Calculations with PBEsol in the unnamed plane-wave code gave the distance to the site's neighbours, change in volume per atom and density of states near the Fermi level of 11 point defects in crystals that contain niobium. These values are collected in the table.

```
crystal     crystal structure                      defect  mean distance to neighbours (Å)  change in volume (%)  DOS within 0.4 eV of the Fermi level (states/eV per atom)
TaNbC2                   C2/m                      25% Mo                           2.2221                  −0.9                                                      0.321
Ta5NbC3                    Cm                        5% V                           2.0805                  −0.8                                                      0.338
NbN                   WC type  Ni-doped, cell of 36 atoms                           2.3064                  −0.7                                                      0.205
Zr3Hf2NbN6               P3m1                    11.1% Ta                           2.2218                  −0.7                                                      0.282
Nb5C2N3                 P-6m2                       5% Ti                           2.2211                  −0.4                                                      0.451
TaNbN                    P3m1  Sb-doped, cell of 27 atoms                           2.5545                   1.2                                                      0.468
TaNb2WO8                 Cmm2                    12.5% Sb                           2.2567                   1.5                                                      0.364
TaNbVN3                   P-6                     5.56% S                           2.2792                   2.8                                                      0.280
Nb2AlN3                  C2/m   S-doped, cell of 36 atoms                           2.3470                   3.3                                                      0.308
Nb3S4                  P6_3/m  Sb-doped, cell of 28 atoms                           2.8187                   4.0                                                      0.354
Nb                        bcc                    12.5% Ba                           2.8882                   6.1                                                      1.217
```

The distance to the site's neighbours is largest for Nb with 12.5% Ba and smallest for Ta5NbC3 with 5% V. The values are 2.8882 Å and 2.0805 Å. In most pairs of crystals, the one with the larger distance to the site's neighbours also has the larger change in volume per atom. TaNbC2 with 25% Mo is an exception. Its distance to the site's neighbours is larger than that of Nb5C2N3 with 5% Ti, 2.2221 Å against 2.2211 Å. Yet its change in volume per atom is smaller, −0.9 % against −0.4 %. Ni-doped NbN and TaNbVN3 with 5.56% S have nearly the same distance to the site's neighbours, 2.3064 Å and 2.2792 Å. Their change in volume per atom differs clearly, −0.7 % against 2.8 %. Averaged over the 3 crystals that contain carbon, the distance to the site's neighbours is 2.1746 Å. Averaged over the others, it is 2.4591 Å.